For 8 crystals of space group P-62c, we calculated the shear modulus and lattice parameter a with PET-OMat-S, running UPET 0.3.1. Here is what came out.

```
crystal     shear modulus (GPa)  a (Å)
Zr6SiSnB                  62.80  7.479
Ca3Ag3AsP2                37.90  7.147
HfTi2Te3                  60.82  6.434
Ta2NbP3                   37.81  6.201
Mo3AsP2                  130.54  5.677
Ta2NbC3                  121.39  5.348
TaNbWC3                  138.82  5.295
NbVCrN3                  127.19  5.019
```

As a rough rule here, the larger the lattice parameter a, the lower the shear modulus. The trend does not hold for Zr6SiSnB compared with Ta2NbP3. With 7.479 Å against 6.201 Å, Zr6SiSnB has the larger lattice parameter a, but its shear modulus of 62.80 GPa is higher than that of Ta2NbP3, which is 37.81 GPa. At the top end of the shear modulus column is TaNbWC3 (138.82 GPa), and at the bottom end is Ta2NbP3 (37.81 GPa).

Calculations of this kind don't show whether all of these crystals can be made, and some of them exist only on paper.